Calculated shear modulus, minimum optical phonon frequency and transverse speed of sound for crystals of space group Pmmn

Listed below are the shear modulus, minimum optical phonon frequency and transverse speed of sound of 10 crystals of space group Pmmn. All values were calculated with MACE-MPA-0 using MACE.

```
crystal	shear modulus (GPa)	min. optical phonon at Γ (cm⁻¹)	transverse speed of sound (km/s)
HfNb3Ge4	48.5	-54	2.33
Cs3AgGe4	7.8	18	1.35
Cs3CuGe4	8.2	19	1.39
InAu2Sb	14.6	27	1.15
Cu3Sn	35.5	83	2.00
HfVN2	114.4	84	3.31
Zr2HfN3	127.8	85	3.72
HfNb3C4	141.9	91	3.96
Ni3Si2Ge	62.3	105	2.99
HfNbN2	166.4	125	3.88
```

The highest minimum optical phonon frequency in the table is found for HfNbN2 (125 cm⁻¹), the lowest for HfNb3Ge4 (-54 cm⁻¹). A tendency is seen for the minimum optical phonon frequency to be higher in crystals whose shear modulus is higher. HfNb3Ge4 does not follow this tendency. Compared with Cs3CuGe4, it has the higher shear modulus (48.5 GPa against 8.2 GPa), but the lower minimum optical phonon frequency (-54 cm⁻¹ against 19 cm⁻¹).

In the phonon table, imaginary frequencies are given with a negative sign. Their presence means that this form of the structure is not stable.